Calculated band gaps of crystals that contain antimony

The values in the table come from RPBE calculations in GPAW and give the band gaps of 11 crystals that contain antimony. Before these calculations, the crystal structures are relaxed with PBEsol. The formula fixes the mean atomic mass, so this column does not depend on the calculations.

```
crystal     structure  mean atomic mass (u)  band gap (eV)
Li6SbN          P-6m2                    22            0.2
Rb2SbBr6        Fm-3m                    86            0.0
Al3SbP2         I-4m2                    44            1.1
PdPtSnSb         P3m1                   135            0.0
Zr2AlSb        Pmn2_1                    83            0.0
Al2Ga4SbP5         Cm                    51            0.8
Ga2In2SbP3       Amm2                    73            0.0
AuSbTe2O8          P2                    58            0.7
AuW2SbO8           P2                    68            1.2
GaInSbP          Pmm2                    84            0.0
Sb2O5            Cmcm                    46            0.5
```

Crystals with a higher mean atomic mass tend to have a smaller band gap, though the relation is not strict. An exception is AuW2SbO8: its mean atomic mass of 68 u is higher than that of Li6SbN (22 u), while its band gap of 1.2 eV is larger than that of Li6SbN (0.2 eV). Averaged over the 3 crystals that contain oxygen, the band gap is 0.8 eV, compared with 0.3 eV for the rest. Band gaps calculated with RPBE are usually smaller than measured ones.